**Table of density of states near the Fermi level and work function, films with (10-10) faces**

Here are density of states near the Fermi level and work function of 13 films with (10-10) faces. Every number comes from an r2SCAN+rVV10 calculation in VASP 6.6.1. Structures were not relaxed at this level but taken from a PBE relaxation.

\begin{tabular}{lrrrr}
\hline
crystal & crystal structure & film & DOS within 0.2 eV of the Fermi level (states/eV per atom) & work function (eV) \\
\hline
Ir(10-10) & hcp & 11.9 Å & 1.37 & 5.60 \\
NiTe2(10-10) & CdI2 type & 10.0 Å & 0.50 & 4.93 \\
MoN(10-10) & P6\_3/mmc & 7.4 Å & 0.57 & 4.84 \\
TaNb2N3(10-10) & P-62m & 4.5 Å & 0.66 & 4.25 \\
Al5Mo(10-10) & P6\_322 & 8.5 Å & 0.49 & 4.21 \\
TiAl3Ni2(10-10) & P-3m1 & 9.7 Å & 0.69 & 4.20 \\
RuMoP(10-10) & P-62m & 15.7 Å & 0.85 & 4.13 \\
Hf(10-10) & – & 11 Å, Hf at the surface & 1.29 & 3.97 \\
ZrHf2CN2(10-10) & P-3m1 & 11.3 Å & 0.24 & 3.89 \\
Sc(10-10) & hcp & 8.6 Å & 1.68 & 3.67 \\
TiNbC2(10-10) & R-3m & 3.6 Å & 0.35 & 3.61 \\
ScHf3(10-10) & – & 11 Å, Sc at the surface & 0.94 & 3.43 \\
Ti2CN(10-10) & R-3m & 3.5 Å & 0.34 & 3.22 \\
\hline
\end{tabular}

Sorted by work function, the density of states near the Fermi level values are scattered without a clear pattern. Sc(10-10) and TiNbC2(10-10) have nearly the same work function (3.67 eV and 3.61 eV) but clearly different density of states near the Fermi level (1.68 states/eV per atom and 0.35 states/eV per atom).